Using UPET 0.3.1 with PET-OMAD-S+D3(BJ), we calculated the density and volume per atom of 18 crystals of two elements. Here are the numbers. The mean atomic mass is not a calculated result. It follows directly from the formula.

| crystal | structure | density (g/cm³) | volume per atom (Å³) | mean atomic mass (u) |
|---|---|---|---|---|
| MgS | P6_3mc | 2.1 | 21.876 | 28.2 |
| SiO2 | P3_221 | 2.7 | 12.349 | 20.0 |
| SiO2 | P3_121 | 2.7 | 12.345 | 20.0 |
| SiS2 | CdI2 type | 3.0 | 16.750 | 30.7 |
| Si3N4 | P6_3/m | 3.2 | 10.355 | 20.0 |
| SiC | P6_3mc | 3.3 | 10.169 | 20.0 |
| ZnCl2 | P4_2/nmc | 3.3 | 22.576 | 45.4 |
| GeO2 | P6_222 | 3.6 | 16.243 | 34.9 |
| Ga2S3 | Cc | 3.9 | 20.237 | 47.1 |
| GeC7 | P-43m | 4.7 | 6.990 | 19.6 |
| InS | P-6m2 | 5.0 | 24.532 | 73.4 |
| In2S3 | P-3m1 | 5.1 | 21.164 | 65.2 |
| MgTe | rock salt | 5.2 | 24.479 | 76.0 |
| GaSb | wurtzite | 5.8 | 27.450 | 95.7 |
| Ga2O3 | C2/m | 6.0 | 10.408 | 37.5 |
| RuS2 | Pa-3 | 6.5 | 14.101 | 55.1 |
| CoSi | P2_13 | 7.1 | 10.223 | 43.5 |
| OsGe | P2_13 | 15.6 | 14.028 | 131.4 |

For the volume per atom, the range runs from 6.990 Å³ for GeC7 up to 27.450 Å³ for GaSb. There is a tendency for a higher mean atomic mass to come with a larger volume per atom, with some exceptions.

For OsGe against ZnCl2 it works the other way: the higher mean atomic mass belongs to OsGe (131.4 u against 45.4 u), but the volume per atom of OsGe is smaller (14.028 Å³ against 22.576 Å³). The mean volume per atom is 12.032 Å³ for the group of 6 crystals that contain silicon, against 18.674 Å³ outside that group.